Calculated substitution energy and density of states near the Fermi level for point defects in crystals that contain indium

The substitution energy and density of states near the Fermi level in the following table were computed in Quantum ESPRESSO with PBEsol, for 13 point defects in crystals that contain indium.

```
crystal,crystal structure,defect,substitution energy (eV),DOS within 0.4 eV of the Fermi level (states/eV per atom)
In3Au2Pd,Cmmm,"Ag-doped, cell of 36 atoms",0.308,0.350
In,fcc,"Ag-doped, cell of 27 atoms",0.277,0.455
TiNbInC,P-6m2,"Pb-doped, cell of 32 atoms",0.637,0.396
SrAl2InAs,P3m1,"Sb-doped, cell of 30 atoms",0.414,0.370
In3Sb2As,P3m1,"Mg-doped, cell of 24 atoms",-0.008,0.155
InCu2Ag3,P-6m2,"Pd-doped, cell of 24 atoms",-0.241,0.282
Al2In4PN5,Cm,"Ge-doped, cell of 24 atoms",2.630,0.098
InPd,R-3m,"Sn-doped, cell of 32 atoms",0.113,0.390
Sc3In,Cu3Au type,"Zn-doped, cell of 32 atoms",0.823,1.411
GaInSbP,P3m1,"Pb-doped, cell of 36 atoms",0.991,0.223
InN,rock salt,"Se-doped, cell of 32 atoms",1.374,0.053
Nb3In,Pm-3n,"Pb-doped, cell of 32 atoms",0.337,1.292
Li2InPd,F-43m,"Ga-doped, cell of 32 atoms",-0.141,0.372
```

Ge-doped Al2In4PN5 has the highest substitution energy in the table, 2.630 eV, and Pd-doped InCu2Ag3 the lowest, -0.241 eV. The density of states near the Fermi level does not follow the substitution energy in any obvious pattern here.

All defects here are neutral. Their energies refer to atoms exchanged with the pure elements.